A comparison of mean nearest-neighbour distance and surface energy across films that contain sulfur

This table collects calculated mean nearest-neighbour distance and surface energy for 12 films that contain sulfur. The calculations were carried out in UPET with PET-OMat-S.

```
crystal	crystal structure	film	mean nearest-neighbour distance (Å)	surface energy (J/m²)
PbSnS2(110)	P4/mmm	5.8 Å	2.6318	0.04
CdHgTeS(11-20)	R3m	6.7 Å	2.6154	0.17
ZnHgS2(11-20)	R3m	4.0 Å	2.3365	0.17
SnPb4S5(11-20)	R-3m	8.4 Å	2.7249	0.22
ZnCdHgS3(010)	Cm	4.1 Å	2.3510	0.22
ZnCd3Se2S2(11-20)	R3m	6.2 Å	2.4870	0.28
Mn2HgS3(100)	Imm2	4.1 Å	2.3662	0.32
NiS2(001)	Pnma	8.3 Å	2.1919	0.34
CrCuS2(11-20)	R3m	5.2 Å	2.2483	0.62
MgS(10-10)	P6_3mc	10.5 Å	2.3849	0.84
CoSbS(100)	Pmn2_1	5.5 Å	2.2444	0.96
CoMo2S4(100)	C2/m	5.5 Å	2.2012	2.29
```

On the whole, crystals with a larger mean nearest-neighbour distance have a lower surface energy, although the pattern is not perfect. ZnCd3Se2S2(11-20) goes against this. Its mean nearest-neighbour distance is larger than that of ZnHgS2(11-20) (2.4870 Å against 2.3365 Å), yet its surface energy is higher (0.28 J/m² against 0.17 J/m²). Likewise, SnPb4S5(11-20) has a larger mean nearest-neighbour distance than CdHgTeS(11-20) (2.7249 Å and 2.6154 Å respectively), but the surface energy of SnPb4S5(11-20) is higher, with 0.22 J/m² against 0.17 J/m². Looking at the mean nearest-neighbour distance, the two ends of the range are SnPb4S5(11-20) at 2.7249 Å and NiS2(001) at 2.1919 Å.